For 11 crystals of four elements, the effective electron mass and mean nearest-neighbour distance were calculated with r2SCAN, using VASP, and are collected in the table. The mean atomic mass is derived from the chemical formula rather than from the calculations.

| crystal | structure | electron mass (mₑ) | mean atomic mass (u) | mean nearest-neighbour distance (Å) |
|---|---|---|---|---|
| NaLiBi2Te4 | I-4m2 | 0.07 | 120 | 3.121 |
| MgPbTeSe | P3m1 | 0.39 | 110 | 2.723 |
| Zr3HfSn4S16 | P2/m | 0.26 | 60 | 2.557 |
| Al2Ga2InAs5 | R3m | 0.07 | 68 | 2.469 |
| Ga2In4As3P3 | P1 | 0.05 | 76 | 2.464 |
| Be2Hg2SeS3 | P3m1 | 0.15 | 74 | 2.278 |
| BaSrTi2O6 | Amm2 | 0.70 | 42 | 2.079 |
| ZrTiPb2O6 | Amm2 | 0.94 | 65 | 2.042 |
| La2MgSiO6 | P4/mmm | 0.57 | 43 | 1.985 |
| SrSc2TiO6 | R32 | 1.20 | 32 | 1.968 |
| AlGa3Cu4O8 | C2/m | 0.52 | 39 | 1.885 |

The mean nearest-neighbour distance ranges from 1.885 Å for AlGa3Cu4O8 to 3.121 Å for NaLiBi2Te4. In general, the mean atomic mass is higher where the mean nearest-neighbour distance is larger. An exception is seen for Zr3HfSn4S16 and Be2Hg2SeS3: Zr3HfSn4S16 has the larger mean nearest-neighbour distance of the two (2.557 Å against 2.278 Å), yet its mean atomic mass is lower (60 u against 74 u).